**Computed density and density of states near the Fermi level of crystals of space group Pm**

The table lists density and density of states near the Fermi level for 17 crystals of space group Pm. All values were calculated with r2SCAN in the unnamed code.

```
crystal        density (g/cm³)  DOS within 0.2 eV of the Fermi level (states/eV per atom)
NiPdIr2Si4                 9.8                                                        0.2
Nb3Pt3Si2GeSn             10.5                                                        0.4
NiCu2PtSi4                 7.6                                                        0.3
Ta3IrSi4                  11.7                                                        0.3
CuPb3Te2Se2                7.4                                                        0.5
ZrHfTi2Si4                 6.2                                                        0.3
VPdSiGe                    7.2                                                        0.6
Ta3NiSi4                  10.2                                                        0.4
NiPdPt2Si4                 9.7                                                        0.3
CoPd3Si2Ge2                8.3                                                        0.3
TiTa2CN2                  11.0                                                        0.3
Co2NiPtSi4                 8.0                                                        0.2
Ti3WSi3Ge                  6.7                                                        0.5
NbCo3Ru3Mo                10.8                                                        0.8
TiNb3Ru5W                 11.0                                                        0.6
CuAg2Sn                    9.5                                                        0.3
CuAg5Sn2                   9.7                                                        0.3
```

In these data, the density does not follow the density of states near the Fermi level in any clear way.